This table gives calculated density of states near the Fermi level and formation energy for 8 crystals of space group R3m that contain lead. The calculations used PBE and were run in GPAW. The mean atomic mass comes straight from the formula, not from the calculations.

| crystal | mean atomic mass (u) | DOS within 0.2 eV of the Fermi level (states/eV per atom) | formation energy (eV/atom) |
|---|---|---|---|
| VGe2Pb | 100.85 | 0.74 | 0.33 |
| SnPbBiSb | 164.16 | 0.52 | 0.14 |
| Pd5SnPb | 122.57 | 0.55 | -0.27 |
| Li4CdPdPb2 | 82.62 | 0.29 | -0.36 |
| GePb2C | 124.76 | 0.27 | 0.97 |
| SnPbBiP | 141.47 | 0.41 | 0.22 |
| SnPbBiAs | 152.45 | 0.44 | 0.15 |
| Li4AlAu2Pb | 81.99 | 0.29 | -0.47 |

By density of states near the Fermi level, VGe2Pb comes out on top with 0.74 states/eV per atom and GePb2C at the bottom with 0.27 states/eV per atom. The mean atomic mass and the density of states near the Fermi level show no clear relation in this table. Pd5SnPb and GePb2C are almost level in mean atomic mass, at 122.57 u and 124.76 u. In density of states near the Fermi level they are well apart, at 0.55 states/eV per atom and 0.27 states/eV per atom. Along SnPbBiP 0.41 states/eV per atom, SnPbBiAs 0.44 states/eV per atom, SnPbBiSb 0.52 states/eV per atom, where only one element changes down its group, the density of states near the Fermi level climbs step by step.